**Films with (111) faces: calculated mean nearest-neighbour distance and work function**

The mean nearest-neighbour distance and work function of 8 films with (111) faces are listed in the table below. All values were calculated at the PBEsol level with VASP.

| crystal | crystal structure | film | mean nearest-neighbour distance (Å) | work function (eV) |
|---|---|---|---|---|
| MgAg3(111) | – | 7 Å, Mg at the surface | 2.874 | 4.318 |
| InAg3(111) | Cu3Au type | 4.8 Å | 2.920 | 4.385 |
| CdHg2Pd(111) | – | 7 Å, Hg at the surface | 2.854 | 4.516 |
| Te(111) | Pm-3m | 14.5 Å | 3.057 | 4.734 |
| Fe3Ni(111) | Cu3Au type | 4.1 Å | 2.457 | 4.963 |
| Ti2Pd3Pt3(111) | – | 9 Å, Pd at the surface | 2.605 | 5.096 |
| Ni(111) | fcc | 18.0 Å | 2.438 | 5.207 |
| Pd(111) | fcc | 17.9 Å | 2.735 | 5.396 |

Of all entries, Pd(111) shows the largest work function (5.396 eV) and MgAg3(111) the smallest (4.318 eV). A larger mean nearest-neighbour distance is generally accompanied by a smaller work function, although the trend is not strict. This tendency does not hold for Te(111) and MgAg3(111). Although Te(111) has the larger mean nearest-neighbour distance of the two (3.057 Å against 2.874 Å), its work function, 4.734 eV, is larger than that of MgAg3(111), 4.318 eV.